For 19 crystals with the cubic perovskite structure, the shortest interatomic distance, density and volume per atom given here were computed with PBE, using the unnamed code. The mean atomic mass in the table is not a calculated result but follows directly from the chemical formula. PBE usually gives volumes slightly larger than measured, and so densities slightly too low.

```
crystal  shortest distance (Å)  mean atomic mass (u)  density (g/cm³)  volume per atom (Å³)
SrSnS3                    2.52                    61              3.9                 25.69
KMgF3                     2.03                    24              3.0                 13.33
CaTiSe3                   2.50                    65              4.3                 24.86
TlPbCl3                   2.84                   104              4.7                 36.80
NaCdI3                    2.98                   103              4.0                 42.39
KZnF3                     2.06                    32              3.8                 14.06
BaSnO3                    2.09                    61              6.9                 14.57
KNbO3                     2.01                    36              4.6                 13.06
KMnBr3                    2.68                    67              3.6                 30.87
CsPbBr3                   3.00                   116              4.5                 43.26
BaTiO3                    2.01                    47              6.0                 12.99
LaAlO3                    1.91                    43              6.4                 11.08
CsSnI3                    3.14                   126              4.3                 49.33
KTaO3                     2.01                    54              6.8                 13.02
BaZrO3                    2.11                    55              6.1                 15.11
CsPbCl3                   2.87                    89              3.9                 37.74
CaSnSe3                   2.65                    79              4.4                 29.59
RbHgI3                    3.03                   133              5.0                 44.34
CsSnBr3                   2.95                    98              4.0                 41.00
```

On the whole, the volume per atom follows the shortest interatomic distance. Where the shortest interatomic distance is larger, the volume per atom is usually larger too.